The table below lists the formation energy and mean nearest-neighbour distance of 6 crystals of space group P2/c that contain germanium, calculated with PET-OMat-S in UPET. I added the mean atomic mass for comparison. It comes from the formula, not from the calculations.

| crystal | formation energy (eV/atom) | mean nearest-neighbour distance (Å) | mean atomic mass (u) |
|---|---|---|---|
| SiGe | 0.3205 | 2.515 | 50.4 |
| GeSn | 0.1531 | 2.768 | 95.7 |
| Ti2TaGe3 | -0.2545 | 2.668 | 82.4 |
| Ti2SiGe3 | -0.4440 | 2.618 | 57.0 |
| TiSiGe | -0.4731 | 2.568 | 49.5 |
| Ti2Si3Ge | -0.5065 | 2.566 | 42.1 |

Of all the crystals here, GeSn has the largest mean nearest-neighbour distance (2.768 Å), while SiGe has the smallest (2.515 Å). On the whole, the mean nearest-neighbour distance tends to be larger where the mean atomic mass is higher. SiGe and TiSiGe go against this. The mean atomic mass of SiGe is higher (50.4 u against 49.5 u), but its mean nearest-neighbour distance is smaller than that of TiSiGe (2.515 Å against 2.568 Å).